# Table of band gaps for crystals that contain tin

For 11 crystals that contain tin, the band gaps were calculated with PBE using Quantum ESPRESSO, and the results are collected below. All calculations start from structures that had already been relaxed with r2SCAN. The mean atomic mass needs no calculation, since the formula alone fixes it.

```
crystal	structure	mean atomic mass (u)	band gap (eV)
Al2SnPbO6	R32	48	0.00
Si2GeSn	Cm	62	0.00
Ag3Pd3Sn2	Pmm2	110	0.00
ZrSnS4	Imma	56	0.34
ZrHfSn2S8	C2/m	64	0.37
BaSnO3	cubic perovskite	61	0.72
HfTiSn2O6	Fm-3m	56	1.82
CdGe2SnO7	C2	44	2.00
HfSnPb2O6	C2/m	81	2.41
Zr2SnPb3O9	Cmmm	71	2.59
Sr2HfSnO6	C2/m	57	4.21
```

Knowing the mean atomic mass of a crystal in this table tells you little about its band gap. On average, the band gap comes to 1.96 eV for the 7 crystals that contain oxygen and to 0.18 eV for the remaining ones.